## Calculated Debye temperature, shear modulus and density of states near the Fermi level of crystals of space group P4/mmm that contain tin

We report here the Debye temperature, shear modulus and density of states near the Fermi level of 15 crystals of space group P4/mmm that contain tin, as calculated at the PBEsol level in VASP. Mean atomic masses were computed from the chemical formulae and do not depend on the calculations.

```
crystal,elastic Debye temperature (K),shear modulus (GPa),mean atomic mass (u),DOS within 0.2 eV of the Fermi level (states/eV per atom)
SnPb,120.83,11.4,163.0,0.589
AuSn,85.46,6.0,157.8,0.438
CaSnPb2,169.05,20.2,143.3,0.348
NiPt2Sn,308.64,81.7,141.9,0.396
InAuSn2,103.14,7.4,137.3,0.393
Cd3SnTe4,201.15,24.1,120.8,0.287
AgPd2Sn,251.35,40.2,109.9,0.557
Co2AuSn,337.04,76.3,108.4,0.806
NiPd2Sn,349.73,72.7,97.6,0.468
Cd3SnSe4,239.32,29.0,96.5,0.166
Ni4CuAgSn2,279.15,38.6,80.5,0.565
Cd3SnS4,293.01,34.3,73.0,0.120
Ba2SnPbO6,429.84,79.7,69.7,0.214
CdSnO2,303.32,36.7,65.8,0.123
ZnCdSn2O4,311.77,35.9,59.9,0.179
```

Ba2SnPbO6 shows the highest Debye temperature (429.84 K) and AuSn the lowest (85.46 K). Broadly speaking, the shear modulus follows the Debye temperature: where one is higher, the other is usually higher.

The comparison of NiPd2Sn with NiPt2Sn runs counter to this trend. Although NiPd2Sn has the higher Debye temperature of the two (349.73 K against 308.64 K), its shear modulus is lower (72.7 GPa against 81.7 GPa). ZnCdSn2O4 and AgPd2Sn likewise run against the trend, since ZnCdSn2O4 has the higher Debye temperature (311.77 K against 251.35 K) but a lower shear modulus (35.9 GPa against 40.2 GPa). In the series Cd3SnS4 293.01 K, Cd3SnSe4 239.32 K, Cd3SnTe4 201.15 K, in which a single element is replaced by the next one down its group, the Debye temperature decreases at each step.